# Calculated values: mean nearest-neighbour distance, density and formation energy of crystals that contain zirconium

Calculation setup: LDA, code CP2K 2026.2. The table gives mean nearest-neighbour distance, density and formation energy for 14 crystals that contain zirconium. Mean atomic mass comes from the formula alone, not from the calculations.

```
crystal              mean nearest-neighbour distance (Å)  mean atomic mass (u)  density (g/cm³)  formation energy (eV/atom)
ZrTi3N4O2 (Amm2)                                   1.881                 32.29              3.7                      −2.325
ZrTi3O8 (P-4m2)                                    1.945                 30.23              4.3                      −3.466
ZrTiPb2O6 (I4mm)                                   2.028                 64.95              8.3                      −2.656
ZrO2 (Pca2_1)                                      2.053                 41.07              6.2                      −3.827
Zr2CO (Imma)                                       2.255                 52.61              7.3                      −2.014
ZrTiCo2P2 (P-4m2)                                  2.360                 53.15              6.4                      −1.086
ZrP2 (P6/mmm)                                      2.504                 51.06              5.4                      −0.471
ZrTiSi2 (Pmn2_1)                                   2.504                 48.82              5.2                      −0.911
Zr2CuAgSi4 (P-4m2)                                 2.593                 58.28              6.2                      −0.503
ZrMoPI (Pmm2)                                      2.630                 86.26              7.0                      −0.528
ZrCu (P4/nmm)                                      2.659                 77.39              7.8                      −0.154
ZrTiAl6 (I4mm)                                     2.739                 37.62              4.0                      −0.485
Zr5GaSn3 (P6_3/mcm)                                2.817                 98.00              8.0                      −0.747
ZrTe2 (P6_3/mmc)                                   2.882                115.47              6.5                      −0.819
```

The highest formation energy in the table belongs to ZrCu (−0.154 eV/atom), the lowest to ZrO2 (−3.827 eV/atom). Sorting by mean nearest-neighbour distance roughly sorts by formation energy as well, with a larger mean nearest-neighbour distance usually meaning a higher formation energy. The tendency breaks for ZrTe2 and ZrP2. Although the mean nearest-neighbour distance of ZrTe2 (2.882 Å) is larger than that of ZrP2 (2.504 Å), the formation energy of ZrTe2 (−0.819 eV/atom) is lower than that of ZrP2 (−0.471 eV/atom). A further exception is ZrO2 against ZrTi3N4O2. ZrO2 has 2.053 Å for mean nearest-neighbour distance and ZrTi3N4O2 has 1.881 Å, so ZrO2 has the larger mean nearest-neighbour distance, while the formation energy of ZrO2 (−3.827 eV/atom) is lower than that of ZrTi3N4O2 (−2.325 eV/atom). 5 of the crystals contain oxygen. Their mean formation energy is −2.858 eV/atom, compared with −0.634 eV/atom for the rest.